## Effective electron mass and minimum direct gap across a set of crystals that contain gallium

For 13 crystals that contain gallium, we collect here the effective electron mass and minimum direct gap as calculated with PBE using VASP. The structures used here come from a prior relaxation with PBEsol.

\begin{tabular}{lrrr}
\hline
crystal & structure & electron mass (mₑ) & minimum direct gap (eV) \\
\hline
GaInS3 & R3c & 0.075 & 0.6 \\
Ga6PN5 & P31m & 0.154 & 1.4 \\
GaInS3 & Cc & 0.224 & 1.3 \\
Sc2AlGa3N6 & P31m & 0.231 & 2.5 \\
AlGaCdS4 & I-4 & 0.244 & 2.5 \\
GaInS2 & Pmn2\_1 & 0.296 & 1.8 \\
GaBP2 & P3m1 & 0.322 & 1.0 \\
Ga2B3P5 & Imm2 & 0.362 & 0.7 \\
ScGaInN3 & P3m1 & 0.382 & 1.8 \\
Al2GaBN4 & I-42m & 0.393 & 3.1 \\
BaGa2Si2O8 & P-3 & 0.459 & 4.4 \\
ScGaO3 & R32 & 0.461 & 4.0 \\
Li2AlGaO4 & C2/m & 0.474 & 5.1 \\
\hline
\end{tabular}

At one end of the range sits Li2AlGaO4, with an effective electron mass of 0.474 mₑ. At the other end is GaInS3 (R3c), with 0.075 mₑ. Broadly, crystals with a larger minimum direct gap also tend to have a larger effective electron mass. Sc2AlGa3N6 does not fit this tendency: its minimum direct gap is larger than that of Ga2B3P5 (2.5 eV against 0.7 eV), yet its effective electron mass is smaller (0.231 mₑ against 0.362 mₑ). Ga6PN5 and GaBP2 also go against the tendency. With 1.4 eV, Ga6PN5 has the larger minimum direct gap of the two (GaBP2: 1.0 eV), but its effective electron mass of 0.154 mₑ is smaller than the 0.322 mₑ found for GaBP2. The mean effective electron mass is 0.465 mₑ among the 3 crystals that contain oxygen and 0.268 mₑ among the rest.